The table below lists 14 crystals of three elements with their volume per atom, minimum direct gap and formation energy. All of these values come from r2SCAN calculations run in the unnamed plane-wave code.

| crystal | volume per atom (Å³) | minimum direct gap (eV) | formation energy (eV/atom) |
|---|---|---|---|
| TlCdI3 (Cmcm) | 37.488 | 2.60 | -0.8723 |
| CdPb4Te5 (I4/m) | 33.540 | 1.37 | -0.4793 |
| AlGa5Sb6 (P3m1) | 28.927 | 0.52 | -0.2367 |
| CdPb2Cl6 (I4/mmm) | 26.953 | 3.16 | -1.2150 |
| Rb2PtC2 (P-3m1) | 26.276 | 1.23 | -0.2106 |
| AlIn3P4 (P-43m) | 24.309 | 1.69 | -0.4612 |
| Zn3CdS4 (Pmm2) | 20.885 | 2.25 | -0.9423 |
| Cs3NbO8 (I-42m) | 19.086 | 3.54 | -1.5405 |
| BaCaH4 (Pmn2_1) | 15.192 | 3.58 | -0.6010 |
| ZnTlF3 (cubic perovskite) | 13.995 | 4.50 | -2.3461 |
| LiNbO3 (C2/m) | 12.067 | 4.20 | -2.7382 |
| MgZn3O4 (R3m) | 11.802 | 1.56 | -1.9278 |
| Ti2Sn3O10 (P-42_1m) | 11.422 | 2.31 | -2.4314 |
| MgTiN2 (P3m1) | 10.891 | 2.10 | -1.4108 |

If you scan the volume per atom column, the top value belongs to TlCdI3 with 37.488 Å³ and the bottom value to MgTiN2 with 10.891 Å³. Roughly speaking, the crystals that have the larger volume per atom are also the ones with the higher formation energy, though there are exceptions. TlCdI3 and Rb2PtC2 go against the trend. TlCdI3 has the larger volume per atom of the two (37.488 Å³ versus 26.276 Å³), but its formation energy of -0.8723 eV/atom is lower than the -0.2106 eV/atom we get for Rb2PtC2. Group the crystals into those that contain cadmium, 4 of them, and the others. The mean volume per atom is 29.716 Å³ for the first group and 17.397 Å³ for the second.